I calculated the distance to the site's neighbours and change in volume per atom of 18 point defects in crystals that contain titanium with PBE, using Quantum ESPRESSO 7.5, and collected the results in the following table.

| crystal | crystal structure | defect | mean distance to neighbours (Å) | change in volume (%) |
|---|---|---|---|---|
| TiN | rock salt | Se-doped, cell of 32 atoms | 2.3897 | 5.349 |
| Zr3TiN4 | Pm-3m | W-doped, cell of 32 atoms | 2.3067 | -0.025 |
| TiSi4C5 | R3m | P-doped, cell of 40 atoms | 2.1794 | 3.074 |
| TiSi | Pnma | 12.5% Sc | 2.6868 | 2.448 |
| TiTa2NiO8 | Imm2 | Mo-doped, cell of 36 atoms | 1.9793 | -0.899 |
| ZrTiO4 | Pmc2_1 | S-doped, cell of 24 atoms | 2.4563 | -3.321 |
| TiSiC2 | P3m1 | Nb-doped, cell of 36 atoms | 2.0550 | 0.560 |
| TiC | P6_3/mmc | N-doped, cell of 32 atoms | 2.0957 | -0.580 |
| Ti4Al7Co | Pmmm | 14.3% Zn | 2.8041 | -0.772 |
| TiSnPb2O6 | I4mm | 16.7% F | 2.2619 | 9.305 |
| TiTaSi2C4 | P3m1 | Pb-doped, cell of 32 atoms | 2.2343 | 2.163 |
| TiO2 | I4_1/amd | 12.5% N, +2.4% biaxial strain in the (001) plane | 2.0206 | 0.733 |
| KLaTi2O6 | Amm2 | Cl-doped, cell of 30 atoms | 2.4318 | 7.694 |
| ZrHf2TiO8 | Pmm2 | F-doped, cell of 24 atoms | 2.0534 | 1.207 |
| TiSiGe | P2 | 25% Sc | 2.9514 | 3.775 |
| SrTiO3 | cubic perovskite | Pb-doped, cell of 40 atoms | 2.8107 | 0.287 |
| Ti2InN | P6_3/mmc | 25% C | 2.1187 | 1.375 |
| Ti3CN2 | P-3m1 | Cl-doped, cell of 24 atoms | 2.3896 | 4.993 |

Within this set of crystals, distance to the site's neighbours and change in volume per atom showed no clear connection.